The following table collects the maximum atomic spin moment and change in volume per atom for 6 point defects in crystals that contain arsenic. Every entry comes from a calculation with PBEsol in the unnamed plane-wave code.

| crystal | crystal structure | defect | max. spin moment of an atom (μB) | change in volume (%) |
|---|---|---|---|---|
| CeAs | rock salt | 6.25% Zr | 0.49 | -1.716 |
| EuCd2As2 | P-3m1 | Y-doped, cell of 30 atoms | 6.79 | -0.763 |
| KNa2AsO4 | I-42m | Si-doped, cell of 32 atoms | 0.18 | -0.540 |
| AlAs | zinc blende | Nb-doped, cell of 54 atoms | 1.17 | 0.561 |
| Al2GaAsP2 | I-4m2 | 10% Pb | 0.11 | 2.615 |
| CsAs4F13 | I-4 | O-doped, cell of 36 atoms | 0.15 | 5.617 |

The largest change in volume per atom in the table belongs to O-doped CsAs4F13 (5.617 %). The smallest belongs to CeAs with 6.25% Zr (-1.716 %). In most rows, the maximum atomic spin moment is smaller when the change in volume per atom is larger. This is a tendency rather than a strict rule. A departure from this is found for Y-doped EuCd2As2 and CeAs with 6.25% Zr. Although the change in volume per atom of Y-doped EuCd2As2 is larger (-0.763 % versus -1.716 %), its maximum atomic spin moment is larger (6.79 μB versus 0.49 μB).